We calculated the change in volume per atom, substitution energy, distance to the site's neighbours and density of states near the Fermi level of 7 point defects in crystals that contain cobalt using BEEF-vdW as implemented in VASP 6.6.1, and the results are collected in the following table.

```
crystal   crystal structure                      defect  change in volume (%)  substitution energy (eV)  mean distance to neighbours (Å)  DOS within 0.4 eV of the Fermi level (states/eV per atom)
V3Co                  Pm-3n  Cu-doped, cell of 32 atoms                   0.5                      1.04                           2.6347                                                       1.19
AlCo2Si2              P-3m1  Ga-doped, cell of 45 atoms                   0.7                      0.55                           2.6119                                                       0.39
NbAlCo2             Heusler  Ni-doped, cell of 32 atoms                   0.2                      0.23                           2.5959                                                       0.46
MnAlCo2             Heusler  Ir-doped, cell of 32 atoms                   1.5                     −0.49                           2.5424                                                       0.75
AlCo              CsCl type  Ge-doped, cell of 32 atoms                   0.2                      1.10                           2.4529                                                       0.59
CoSi2              fluorite  Pt-doped, cell of 24 atoms                   2.0                      0.89                           2.3958                                                       0.40
Co5NiS8               F-43m  Cu-doped, cell of 56 atoms                   0.5                      0.23                           2.2607                                                       0.67
```

The density of states near the Fermi level is highest for Cu-doped V3Co (1.19 states/eV per atom) and lowest for Ga-doped AlCo2Si2 (0.39 states/eV per atom). In this set of crystals, knowing the change in volume per atom gives little indication of the density of states near the Fermi level. The defects considered here are neutral, with energies given for atoms exchanged with the pure elements.